Table: maximum zone-centre phonon frequency without LO shift, shear modulus, Debye temperature and Poisson's ratio for crystals of space group P4/mmm that contain sulfur

We calculate maximum zone-centre phonon frequency without LO shift, shear modulus, Debye temperature and Poisson's ratio for 9 crystals of space group P4/mmm that contain sulfur with MACE-MPA-0, using MACE, and list them below.

| crystal | max. phonon at Γ, no LO shift (cm⁻¹) | shear modulus (GPa) | elastic Debye temperature (K) | Poisson's ratio |
|---|---|---|---|---|
| Pb2TeS | 87.9 | 20.94 | 175.03 | 0.282 |
| Cd2SeS | 187.7 | 29.12 | 255.09 | 0.304 |
| YPbPS | 204.7 | 34.38 | 272.15 | 0.283 |
| LaSc2S4Br | 255.8 | 15.55 | 245.07 | 0.367 |
| LaTiSO2 | 380.4 | 53.09 | 419.85 | 0.342 |
| EuTiSO2 | 406.5 | 71.30 | 470.45 | 0.277 |
| EuZrSO2 | 448.2 | 46.29 | 361.11 | 0.265 |
| EuHfSO2 | 485.6 | 51.75 | 335.26 | 0.279 |
| EuSnSO2 | 581.6 | 52.06 | 363.92 | 0.261 |

The Poisson's ratio ranges from 0.261 for EuSnSO2 to 0.367 for LaSc2S4Br. Across the table, Poisson's ratios and maximum zone-centre phonon frequencies without LO shift mostly move in opposite directions. Exceptions exist, among them LaSc2S4Br and Pb2TeS. The Poisson's ratio of LaSc2S4Br is higher (0.367 versus 0.282), while its maximum zone-centre phonon frequency without LO shift is higher (255.8 cm⁻¹ versus 87.9 cm⁻¹).